The following table summarises Fermi velocity and density of states near the Fermi level for 11 crystals of the Cu3Au type. The values were computed in FLEUR MaX-R8.1 at the WC level. The crystal structures had been relaxed beforehand with r2SCAN. Unlike the other values, the mean atomic mass was not calculated but taken from the formula.

```
crystal,mean Fermi velocity (×10⁵ m/s),DOS within 0.2 eV of the Fermi level (states/eV per atom),mean atomic mass (u)
V3Zn,2.42,1.5,54.55
Mn3Ge,1.36,1.2,59.36
MnCu3,3.38,0.7,61.39
V3Ag,2.36,1.7,65.17
MgAg3,11.97,0.3,86.98
Fe3Pt,3.00,1.2,90.65
MnAg3,5.76,0.6,94.64
LuGa3,7.97,0.4,96.03
MnPt3,3.92,0.8,160.04
MnAu3,6.01,0.6,161.46
YPt3,3.96,0.7,168.54
```

A higher density of states near the Fermi level mostly goes with a lower Fermi velocity. The tendency does not hold for V3Zn compared with Mn3Ge. With density of states near the Fermi level values of 1.5 states/eV per atom and 1.2 states/eV per atom, their Fermi velocities are 2.42 ×10⁵ m/s and 1.36 ×10⁵ m/s, so the Fermi velocity of V3Zn is higher. The density of states near the Fermi level is highest for V3Ag, with 1.7 states/eV per atom, and lowest for MgAg3, with 0.3 states/eV per atom.